## Density of states near the Fermi level, distance to the site's neighbours and change in volume per atom for a set of phosphorus-doped crystals

The data set covers 16 phosphorus-doped crystals. For each of them it gives the density of states near the Fermi level, distance to the site's neighbours and change in volume per atom, calculated with PBEsol using the unnamed code.

| crystal | crystal structure | defect | DOS within 0.4 eV of the Fermi level (states/eV per atom) | mean distance to neighbours (Å) | change in volume (%) |
|---|---|---|---|---|---|
| Si2GeSnC2 | P3m1 | P-doped, cell of 36 atoms | 0.160 | 2.3440 | 3.16 |
| ZrHfC2 | R-3m | P-doped, cell of 28 atoms | 0.164 | 2.4625 | 2.94 |
| BaBiO3 | R-3 | P-doped, cell of 30 atoms | 0.185 | 2.5731 | 3.43 |
| NbSi5C6 | P3m1 | P-doped, cell of 48 atoms | 0.219 | 2.1600 | 2.35 |
| Si2GeC | P3m1 | P-doped, cell of 36 atoms | 0.240 | 2.2439 | −0.77 |
| Nb4N5 | I4/m | P-doped, cell of 36 atoms | 0.262 | 2.4211 | 2.17 |
| Cu3AsS4 | Pmn2_1 | P-doped, cell of 32 atoms | 0.281 | 2.2284 | −0.01 |
| In3SbTe2 | Immm | P-doped, cell of 30 atoms | 0.305 | 2.7898 | −2.24 |
| HfTa2C3 | I4/mmm | P-doped, cell of 30 atoms | 0.308 | 2.3976 | 2.88 |
| Ti3SiC2 | P6_3/mmc | P-doped, cell of 48 atoms | 0.320 | 2.2675 | 1.86 |
| Cu3AsSe4 | I-42m | P-doped, cell of 32 atoms | 0.395 | 2.2414 | −1.27 |
| Nb4N3 | I4/mmm | P-doped, cell of 35 atoms | 0.435 | 2.3628 | 3.23 |
| Ag3BiTe4 | C2/m | P-doped, cell of 24 atoms | 0.456 | 2.7265 | −3.29 |
| Nb2C | CdI2 type | P-doped, −1% biaxial strain in the (0001) plane, cell of 27 atoms | 0.486 | 2.3070 | 1.10 |
| Ti3C2F | P-4m2 | P-doped, cell of 24 atoms | 0.683 | 2.3758 | 2.94 |
| Ti3AlC | Pm-3m | P-doped, cell of 35 atoms | 0.719 | 2.2531 | 3.45 |

At the top end of the distance to the site's neighbours range stands P-doped In3SbTe2 with 2.7898 Å. The bottom end is P-doped NbSi5C6 with 2.1600 Å. As far as this table goes, distance to the site's neighbours does not follow density of states near the Fermi level in any clear way. The 4 crystals that contain silicon have a mean distance to the site's neighbours of 2.2538 Å. For the others, the mean is 2.4283 Å.